Crystals that contain rhodium: density of states near the Fermi level, mean nearest-neighbour distance and density

For 12 crystals that contain rhodium, density of states near the Fermi level, mean nearest-neighbour distance and density were calculated with LAK using VASP 6.6.1. The results are given below. Mean atomic mass is listed for reference. It is determined by the formula and not by the calculations.

| crystal | DOS within 0.2 eV of the Fermi level (states/eV per atom) | mean nearest-neighbour distance (Å) | density (g/cm³) | mean atomic mass (u) |
|---|---|---|---|---|
| Pt3Rh (Cu3Au type) | 1.81 | 2.8077 | 18.253 | 172.04 |
| Ti3AlRh4 (Im-3m) | 1.20 | 2.6885 | 8.079 | 72.78 |
| CaRh2 (cubic Laves) | 0.99 | 2.8577 | 7.316 | 81.97 |
| Al3NiRhIr (P3m1) | 0.52 | 2.5443 | 9.134 | 72.46 |
| PtRh (R-3m) | 1.74 | 2.7785 | 16.214 | 149.00 |
| NiRhAs (P4/nmm) | 0.16 | 2.3919 | 9.580 | 78.84 |
| RhB (NiAs type) | 0.12 | 2.1578 | 9.082 | 56.86 |
| Li2AlRh (F-43m) | 0.32 | 2.5968 | 4.427 | 35.94 |
| Rh3Si2 (P-3m1) | 0.24 | 2.4326 | 8.473 | 72.98 |
| TaRh3 (Cu3Au type) | 0.51 | 2.7759 | 13.439 | 122.42 |
| Al3NiPtRh (P3m1) | 0.51 | 2.5447 | 8.980 | 72.94 |
| AlRh (CsCl type) | 0.24 | 2.6032 | 7.938 | 64.95 |

Crystals with a higher density of states near the Fermi level mostly have a larger mean nearest-neighbour distance as well. Al3NiRhIr and AlRh deviate from this tendency. Al3NiRhIr has the higher density of states near the Fermi level of the two (0.52 states/eV per atom against 0.24 states/eV per atom), yet its mean nearest-neighbour distance is smaller than that of AlRh (2.5443 Å against 2.6032 Å). The largest mean nearest-neighbour distance in the table belongs to CaRh2 (2.8577 Å), the smallest to RhB (2.1578 Å).